For 9 point defects in crystals that contain sodium, the change in volume per atom and distance to the site's neighbours were calculated with MACE-MPA-0+D3(BJ) using MACE, and the results are given below.

```
crystal     crystal structure                                             defect  change in volume (%)  mean distance to neighbours (Å)
NaYS2                    R-3m                                           14.3% Cd                -1.965                            2.782
NaFeO2               P4_12_12                         Ni-doped, cell of 32 atoms                -1.074                            1.955
NaLi4F5                I4/mmm                         Zn-doped, cell of 50 atoms                 0.349                            2.069
Na2S                     Pnma                         Ca-doped, cell of 24 atoms                 1.124                            2.824
NaCuSe                   Cmme  12.5% Sb, +0.8% biaxial strain in the (110) plane                 1.379                            2.580
NaNbO3                    R3c                         Zr-doped, cell of 30 atoms                 1.395                            2.024
Na2PdC2                 P-3m1                          P-doped, cell of 30 atoms                 2.636                            1.579
K3NaCr2O8               P-3m1                                           4.17% Br                 2.669                            2.320
Cs2NaLaCl6              Fm-3m                          K-doped, cell of 40 atoms                 3.493                            2.841
```

The data give no sign of a clear connection between distance to the site's neighbours and change in volume per atom. Of all entries, K-doped Cs2NaLaCl6 has the largest change in volume per atom, 3.493 %, and NaYS2 with 14.3% Cd the smallest, -1.965 %. Almost the same distance to the site's neighbours (2.824 Å for Ca-doped Na2S, 2.841 Å for K-doped Cs2NaLaCl6) goes with a clearly different change in volume per atom (1.124 % against 3.493 %).